This page gathers ionisation energy and minimum direct gap for 12 films with (100) faces. None of these numbers are measured. They come from PBE+D4 calculations run in VASP. We did not relax the structures with the same method. They had already been relaxed with PBE.

| crystal | crystal structure | film | ionisation energy (eV) | minimum direct gap (eV) |
|---|---|---|---|---|
| Mg5TeSe3S(100) | Imm2 | 8.6 Å | 5.5 | 2.02 |
| Zn2CdSeS2(100) | Imm2 | 6.0 Å | 5.8 | 1.88 |
| CaMgH4(100) | P2_1/m | 17.3 Å | 5.8 | 2.90 |
| In2Se3(100) | Imm2 | 8.3 Å | 5.9 | 1.56 |
| InHO2(100) | Pmn2_1 | 13.3 Å | 6.4 | 1.55 |
| Al2O3(100) | C2/m | 11.6 Å | 6.9 | 4.46 |
| KAlBrF3(100) | – | 7 Å, Br at the surface | 7.0 | 4.44 |
| Ga2O3(100) | C2/m | 6.1 Å | 7.1 | 2.05 |
| KAlHF3(100) | – | 7 Å, H at the surface | 7.2 | 5.91 |
| MgSiO3(100) | C2/m | 12.6 Å | 7.7 | 4.61 |
| KAlClF3(100) | – | 7 Å, Cl at the surface | 7.8 | 5.13 |
| KAlF4(100) | – | 7 Å, F at the surface | 9.1 | 6.37 |

The ionisation energy ranges from 5.5 eV for Mg5TeSe3S(100) up to 9.1 eV for KAlF4(100). Crystals with a higher ionisation energy tend to have a larger minimum direct gap as well, though not in every case.

Compare InHO2(100) with Mg5TeSe3S(100): InHO2(100) has a higher ionisation energy (6.4 eV versus 5.5 eV), and still its minimum direct gap of 1.55 eV is smaller than the 2.02 eV of Mg5TeSe3S(100). The mean ionisation energy is 5.7 eV for the 3 crystals that contain selenium and 7.2 eV for all others. KAlBrF3(100) and Ga2O3(100) almost match in ionisation energy, at 7.0 eV and 7.1 eV, but differ clearly in minimum direct gap, at 4.44 eV and 2.05 eV.